The following table contains the lattice parameter c, mean nearest-neighbour distance and band gap of 9 crystals of space group I-42m that contain phosphorus. All values are calculated, using PBE+D3(BJ) in CP2K.

\begin{tabular}{lrrr}
\hline
crystal & c (Å) & mean nearest-neighbour distance (Å) & band gap (eV) \\
\hline
In4As3P & 12.147 & 2.603 & 0.000 \\
Ga4Bi2SbP & 12.177 & 2.524 & 0.000 \\
Ga4SbPN2 & 10.394 & 2.172 & 0.000 \\
In4SbP3 & 12.110 & 2.595 & 0.146 \\
Ga4SbAs2P & 11.459 & 2.435 & 0.424 \\
Ga4As3P & 11.267 & 2.411 & 0.655 \\
Al4As3P & 11.232 & 2.405 & 1.443 \\
Li3PSe4 & 10.093 & 2.340 & 1.716 \\
Li3PS4 & 9.795 & 2.183 & 2.791 \\
\hline
\end{tabular}

A larger lattice parameter c generally goes together with a smaller band gap in this table. Ga4SbAs2P and Ga4SbPN2 run against this tendency. Ga4SbAs2P has the larger lattice parameter c of the two (11.459 Å against 10.394 Å), yet its band gap is larger (0.424 eV against 0.000 eV). Taking the 4 crystals that contain antimony as a group gives a mean band gap of 0.142 eV, compared with 1.321 eV for the rest of the table. For Al4As3P 1.443 eV, Ga4As3P 0.655 eV, In4As3P 0.000 eV, which differ only by one element taken down its group, the band gap falls from each member to the next. Band gaps calculated with PBE+D3(BJ) are usually smaller than measured ones.